Listed below are minimum direct gap, density and elastic constant C44 of 8 crystals of two elements. All values were calculated with rVV10 using the unnamed plane-wave code.

```
crystal,structure,minimum direct gap (eV),density (g/cm³),C44 (GPa)
WTe2,P6_3/mmc,0.9,9.1,17.2
WS2,R3m,1.8,7.4,14.5
PbI2,P3m1,2.0,6.0,8.9
NiO2,CdI2 type,0.9,5.0,11.9
CdI2,P4_2/nmc,1.7,4.9,8.1
SnS2,P4_2/nmc,0.6,3.8,12.8
SiO2,CdI2 type,5.8,3.4,6.8
BP,R3m,0.9,2.1,4.7
```

Elastic constant C44 ranges from 4.7 GPa for BP to 17.2 GPa for WTe2. As a rule, though not in every case, the crystals with a higher density also have a higher elastic constant C44. An exception is PbI2. Its density, 6.0 g/cm³, is higher than that of SnS2, 3.8 g/cm³, but its elastic constant C44, 8.9 GPa, is lower than the 12.8 GPa of SnS2.